**Density of states near the Fermi level and work function of films with (100) faces**

Below are 14 films with (100) faces with their density of states near the Fermi level and work function, all computed at the PW91 level using GPAW 26.7.0. Structural relaxation was done separately, with PBEsol.

```
crystal       crystal structure                     film  DOS within 0.2 eV of the Fermi level (states/eV per atom)  work function (eV)
TiSi(100)                     –  10 Å, Si at the surface                                                      0.564               2.981
V5S2O8(100)                   –   11 Å, S at the surface                                                      0.452               5.872
NbMo(100)                  Cmmm                   12.8 Å                                                      0.956               3.783
Na3Sn(100)                    –  10 Å, Na at the surface                                                      0.585               2.950
CoPdSi2(100)               P2_1                   13.8 Å                                                      0.476               4.681
TaW(100)                   C2/m                   16.0 Å                                                      0.808               4.064
MoSiGe(100)                I4mm                   11.4 Å                                                      0.593               4.718
Mo2SO3(100)                   –    9 Å, S at the surface                                                      0.400               5.442
CaGa(100)                  Cmcm                    7.9 Å                                                      0.580               3.008
Al2CoNi(100)               P2_1                   13.7 Å                                                      0.645               4.569
PtSi(100)                  Pnma                   11.1 Å                                                      0.296               5.009
ScIrSi3(100)               I4mm                    6.1 Å                                                      0.476               4.461
VO2(100)                      –   11 Å, O at the surface                                                      0.446               5.873
CaLi2(100)               I4/mmm                    9.5 Å                                                      0.790               2.900
```

The largest work function in the table belongs to VO2(100) (5.873 eV), the smallest to CaLi2(100) (2.900 eV). Crystals with a larger work function tend to have a lower density of states near the Fermi level. Despite a work function of 4.064 eV, larger than the 2.950 eV of Na3Sn(100), TaW(100) has a density of states near the Fermi level of 0.808 states/eV per atom, which is higher than the 0.585 states/eV per atom of Na3Sn(100). For the 3 crystals that contain oxygen, the mean work function is 5.729 eV, compared with 3.920 eV for all other entries.